# Values of maximum gap near the Fermi level and defect formation energy for tellurium vacancies in crystals that contain tellurium

This table lists the maximum gap near the Fermi level and defect formation energy of 8 tellurium vacancies in crystals that contain tellurium, calculated with PBE in GPAW.

\begin{tabular}{lrrrr}
\hline
crystal & crystal structure & defect & max. gap near the Fermi level (eV) & defect formation energy (eV) \\
\hline
GaSb3Te4Se2 & – & Te vacancy (site 2 of 4), sheet, cell of 19 atoms & 0.4 & 0.959 \\
Sb4Te3S3 & – & Te vacancy (site 2 of 3), sheet, cell of 19 atoms & 0.3 & 1.243 \\
CdTe & zinc blende & Te vacancy, cell of 31 atoms & 1.0 & 1.570 \\
Cd2TeSe & R3m & Te vacancy, −1.2\% biaxial strain in the (0001) plane, cell of 27 atoms & 0.9 & 1.877 \\
ScBi2SbTe4Se2 & – & Te vacancy (next to 1 Sb and 2 Sc), sheet, cell of 19 atoms & 0.4 & 2.061 \\
ZnTe & zinc blende & Te vacancy, cell of 31 atoms & 1.4 & 2.084 \\
Cs4CdHgTe2 & R-3m & Te vacancy, −2\% biaxial strain in the (0001) plane, cell of 31 atoms & 1.3 & 2.938 \\
Mg2TeS & P-4m2 & Te vacancy, cell of 31 atoms & 1.2 & 3.226 \\
\hline
\end{tabular}

Crystals with a higher defect formation energy tend to have a larger maximum gap near the Fermi level as well. Not every pair fits. The defect formation energy of the Te vacancy in ScBi2SbTe4Se2 is higher than that of the Te vacancy in CdTe (2.061 eV against 1.570 eV), and still the maximum gap near the Fermi level of the Te vacancy in ScBi2SbTe4Se2 is smaller (0.4 eV against 1.0 eV). A further case is the Te vacancy in Mg2TeS compared with the Te vacancy in ZnTe. With 3.226 eV against 2.084 eV, the defect formation energy of the Te vacancy in Mg2TeS is higher, yet its maximum gap near the Fermi level is smaller: 1.2 eV for the Te vacancy in Mg2TeS and 1.4 eV for the Te vacancy in ZnTe. Compare the Te vacancy in ScBi2SbTe4Se2 and the Te vacancy in ZnTe: almost the same defect formation energy, at 2.061 eV and 2.084 eV, but a maximum gap near the Fermi level of 0.4 eV against 1.4 eV. Each defect is neutral, and its energy assumes atoms are exchanged with the pure elements.